# Calculated band gap and maximum atomic spin moment for crystals that contain iron

For this part of the report we calculated the band gap and maximum atomic spin moment of 12 crystals that contain iron using LDA+U in VASP, and the results are collected in the table. For the crystal structures we relied on a previous relaxation done with PBE. We did not need any calculation for the mean atomic mass, because it comes straight from the formula.

| crystal | band gap (eV) | mean atomic mass (u) | max. spin moment of an atom (μB) |
|---|---|---|---|
| La2FeCoO6 (P4/mmm) | 0.0 | 49 | 4.11 |
| AlFeBiAsO6 (R3) | 1.6 | 46 | 4.26 |
| NaFeO2 (C2/m) | 1.4 | 28 | 4.19 |
| AlFeAs2O6 (R3m) | 1.5 | 33 | 4.24 |
| FeAgC2O6 (R-3) | 0.9 | 28 | 4.23 |
| Fe3PO7 (R3m) | 1.6 | 28 | 4.30 |
| FeO (NiAs type) | 0.0 | 36 | 3.75 |
| MnFeS2O8 (C2/m) | 3.7 | 25 | 4.65 |
| La2TiFeO6 (P4/mmm) | 0.0 | 48 | 3.98 |
| LiFePO4 (R-3) | 0.0 | 23 | 3.71 |
| FeO (rock salt) | 0.0 | 36 | 3.79 |
| BiFeO3 (R3c) | 2.2 | 63 | 4.22 |

Crystals with a larger maximum atomic spin moment mostly also have a larger band gap. This does not hold for AlFeAs2O6 and BiFeO3, though: the maximum atomic spin moment of AlFeAs2O6 is larger (4.24 μB compared with 4.22 μB), yet its band gap is smaller than that of BiFeO3 (1.5 eV compared with 2.2 eV). Of all the crystals in the table, MnFeS2O8 has the largest maximum atomic spin moment (4.65 μB) and LiFePO4 the smallest (3.71 μB).